The table lists 10 point defects in crystals that contain sulfur. For each, the gap between filled and empty levels and maximum shift of a host atom come from PBEsol calculations run in VASP 6.6.1.

| crystal | crystal structure | defect | gap between filled and empty levels (eV) | max. shift of a host atom (Å) |
|---|---|---|---|---|
| Na2Cd3S4 | P-43m | Na interstitial, cell of 37 atoms | 0.000 | 0.2 |
| Hg6Te5S | P3m1 | Te-on-Hg antisite (site 3 of 6), cell of 36 atoms | 0.070 | 0.2 |
| Hg4Te3S | Pmm2 | Te-on-S antisite, cell of 32 atoms | 0.000 | 0.2 |
| Pb2SeS | R-3m | H interstitial, +1.5% biaxial strain in the (0001) plane, cell of 29 atoms | 0.000 | 0.3 |
| MgZn2S3 | P3m1 | S vacancy (site 1 of 6), cell of 35 atoms | 1.866 | 0.5 |
| Mg4TeSeS2 | Cmmm | Se vacancy, cell of 31 atoms | 0.660 | 0.1 |
| CaSO4 | Cmcm | O vacancy (site 2 of 2), cell of 35 atoms | 5.304 | 0.2 |
| ReTeS | F-43m | H interstitial, cell of 25 atoms | 0.000 | 0.0 |
| Cd4Se3S | P3m1 | S interstitial, cell of 33 atoms | 0.448 | 1.2 |
| Hg4TeSeS2 | P-4m2 | Hg interstitial, cell of 33 atoms | 0.000 | 2.2 |

Sorting by gap between filled and empty levels does not sort the maximum shift of a host atom in any recognizable way. The maximum shift of a host atom ranges from 0.0 Å for the H interstitial in ReTeS to 2.2 Å for the Hg interstitial in Hg4TeSeS2.